**Table of ionisation energy, band gap and electron affinity: films that contain zirconium**

This table holds ionisation energy, band gap and electron affinity of 6 films that contain zirconium. Each value is an r2SCAN+rVV10 result from VASP 6.6.1. Geometries were taken from r2SCAN relaxations done before these calculations.

\begin{tabular}{lrrrrr}
\hline
crystal & crystal structure & film & ionisation energy (eV) & band gap (eV) & electron affinity (eV) \\
\hline
ZrSiO4(110) & I4\_1/amd & 9.4 Å & 8.2 & 4.708 & 3.44 \\
ZrO2(100) & P4\_2/nmc & 9.0 Å & 5.4 & 3.472 & 1.91 \\
ZrGeO4(010) & Cmmm & 6.7 Å & 7.8 & 2.342 & 5.49 \\
ZrS2(100) & Pca2\_1 & 12.8 Å & 4.5 & 1.471 & 2.99 \\
Zr2HfS6(11-20) & P-3m1 & 9.4 Å & 5.4 & 0.515 & 4.91 \\
CaZrNi2Sb2(11-20) & R3m & 8.7 Å & 3.9 & 0.250 & 3.60 \\
\hline
\end{tabular}

ZrSiO4(110) has the largest band gap in the table, 4.708 eV. CaZrNi2Sb2(11-20) has the smallest, 0.250 eV. As a rule, where the ionisation energy is higher, the band gap is larger too.

Against the trend, ZrGeO4(010) has a higher ionisation energy than ZrO2(100), 7.8 eV against 5.4 eV, and a band gap that is smaller, 2.342 eV against 3.472 eV. Averaged over the 3 crystals that contain oxygen, the band gap comes to 3.507 eV. Over the others it comes to 0.745 eV.